**Films that contain selenium: calculated band gap and surface energy**

This table collects our PBEsol results for the band gap and surface energy of 10 films that contain selenium. We run all calculations in GPAW 26.7.0.

| crystal | crystal structure | film | band gap (eV) | surface energy (J/m²) |
|---|---|---|---|---|
| ScSe(11-20) | NiAs type | 3.7 Å | 0.000 | 0.710 |
| CoSe(10-10) | NiAs type | 9.2 Å | 0.000 | 0.666 |
| Ga2TeSe(11-20) | R-3m | 5.9 Å | 0.000 | 0.507 |
| Sn2SeS3(110) | Imm2 | 10.5 Å | 0.652 | 0.354 |
| NiCuTeSe(11-20) | R3m | 7.3 Å | 0.000 | 0.334 |
| Al2GaInTe3Se(010) | Immm | 14.6 Å | 0.000 | 0.331 |
| Cd2SeS(100) | Pmn2_1 | 4.2 Å | 1.983 | 0.322 |
| MgCd2HgSe4(010) | Cm | 4.3 Å | 1.906 | 0.293 |
| ZnHgTeSe(11-20) | R3m | 6.5 Å | 1.025 | 0.290 |
| CdHg2Se3(11-20) | P3m1 | 4.3 Å | 1.360 | 0.207 |

The surface energy ranges from 0.207 J/m² for CdHg2Se3(11-20) to 0.710 J/m² for ScSe(11-20). In most cases, a higher surface energy goes with a smaller band gap. Sn2SeS3(110) and Al2GaInTe3Se(010) go against this tendency: Sn2SeS3(110) has the higher surface energy (0.354 J/m² against 0.331 J/m²), yet its band gap is larger, 0.652 eV against 0.000 eV. The surface energy of MgCd2HgSe4(010) is 0.293 J/m² and that of ZnHgTeSe(11-20) is 0.290 J/m², almost the same, yet the band gap differs clearly, 1.906 eV against 1.025 eV.